# Calculated maximum shift of a host atom and density of states near the Fermi level for point defects in crystals that contain carbon

The table below lists the maximum shift of a host atom and density of states near the Fermi level of 6 point defects in crystals that contain carbon, as calculated with PBEsol in VASP 6.6.1.

```
crystal,crystal structure,defect,max. shift of a host atom (Å),DOS within 0.4 eV of the Fermi level (states/eV per atom)
Ti4C3,C2/m,"C interstitial, +3% biaxial strain in the (10-10) plane, cell of 29 atoms",0.70,0.508
TaVC2,I4_1/amd,"Ta-on-V antisite, cell of 32 atoms",0.09,0.454
TaNbC2,P-6m2,"C vacancy (next to 2 Nb and 3 Ta), cell of 31 atoms",0.10,0.396
ScTaInC,P6_3mc,"Sc-on-Ta antisite, +0.8% biaxial strain in the (0001) plane, cell of 32 atoms",0.07,0.364
Zr4CN3,P4/mmm,"N vacancy (site 2 of 2), +2.4% biaxial strain in the (001) plane, cell of 31 atoms",0.11,0.310
Si4Ge3C,R3m,"C-on-Si antisite (site 2 of 4), cell of 32 atoms",0.29,0.115
```

No clear connection between the density of states near the Fermi level and the maximum shift of a host atom can be seen among these crystals. The maximum shift of a host atom ranges from 0.07 Å for the Sc-on-Ta antisite in ScTaInC to 0.70 Å for the C interstitial in Ti4C3.